Results for crystals that contain barium: densities of states near the Fermi level

The table lists the densities of states near the Fermi level of 9 crystals that contain barium, which we calculate with RPBE in GPAW 26.7.0. The crystal structures stem from an earlier relaxation with PBEsol. The column for the mean atomic mass follows from each formula and needs no calculation.

```
crystal,structure,mean atomic mass (u),DOS within 0.2 eV of the Fermi level (states/eV per atom)
Ba2ZrTiSe6,P-3m1,89,0.29
BaPtSi3,I4mm,83,0.33
Ba2ZrSnSe6,P4/mmm,96,0.39
BaHfFe2O6,R32,52,0.48
BaPtPb,P-6m2,180,0.63
BaPtSb,P-6m2,151,0.64
BaInPt,P-6m2,149,0.75
BaAlPt,P-6m2,120,0.90
Ba3LaPb2,Immm,161,0.98
```

In most cases a higher density of states near the Fermi level comes with a higher mean atomic mass. A comparison of BaAlPt and BaPtPb runs against this tendency. BaAlPt has the higher density of states near the Fermi level of the two (0.90 states/eV per atom against 0.63 states/eV per atom), while its mean atomic mass (120 u) is lower than that of BaPtPb (180 u). The density of states near the Fermi level spans from 0.29 states/eV per atom for Ba2ZrTiSe6 to 0.98 states/eV per atom for Ba3LaPb2.